The table lists 17 point defects in crystals that contain magnesium with their change in volume per atom, substitution energy and distance to the site's neighbours. All values were calculated with MACE-MPA-0 in MACE.

| crystal | crystal structure | defect | change in volume (%) | substitution energy (eV) | mean distance to neighbours (Å) |
|---|---|---|---|---|---|
| MgTe | wurtzite | P-doped, cell of 36 atoms | -1.034 | 0.756 | 2.4730 |
| Mg2Zn3O5 | R3m | Al-doped, cell of 30 atoms | -0.547 | -2.760 | 1.8135 |
| Mg2Si | antifluorite | Ag-doped, cell of 48 atoms | -0.439 | 0.258 | 2.7676 |
| Mg6TeSe3S2 | P3m1 | Br-doped, cell of 48 atoms | -0.189 | 0.350 | 2.8735 |
| K2Mg2SbAs | C2/c | S-doped, cell of 24 atoms | -0.143 | -0.992 | 2.6892 |
| Mg3Br4F2 | I4/mmm | Se-doped, cell of 36 atoms | -0.085 | 1.802 | 2.5620 |
| MgCdTe2 | P3m1 | Br-doped, cell of 36 atoms | 0.010 | -0.191 | 3.0723 |
| Mg3Zn2O5 | R-3m | Al-doped, cell of 40 atoms | 0.025 | -1.872 | 1.9861 |
| Mg2Al5 | I4/mmm | Cd-doped, cell of 35 atoms | 0.138 | 0.177 | 3.0015 |
| Y2Mg | R32 | La-doped, cell of 24 atoms | 0.661 | -0.018 | 3.5154 |
| MgZnSe2 | I-42d | Ag-doped, cell of 32 atoms | 1.000 | 2.456 | 2.6515 |
| MgCo2S4 | spinel | As-doped, cell of 28 atoms | 1.061 | 0.811 | 2.4065 |
| MgAl2Cu | Cmcm | Au-doped, cell of 32 atoms | 1.363 | -0.643 | 2.6903 |
| LaMg2TaO6 | R-3 | Ba-doped, cell of 40 atoms | 1.706 | 2.703 | 2.6156 |
| Mg2Ge | antifluorite | Sb-doped, cell of 24 atoms | 2.560 | -0.045 | 2.9343 |
| Mg3Zn5O8 | Imm2 | Bi-doped, cell of 32 atoms | 3.702 | 4.803 | 2.2808 |
| MgZn2O3 | Cm | La-doped, cell of 36 atoms | 4.595 | -0.174 | 2.2828 |

The largest change in volume per atom belongs to La-doped MgZn2O3, at 4.595 %. The smallest belongs to P-doped MgTe, at -1.034 %. In this table, the change in volume per atom and the substitution energy show no clear relation. Of the crystals in the table, 3 contain tellurium. They average -0.404 % in change in volume per atom. The remaining crystals average 1.114 %.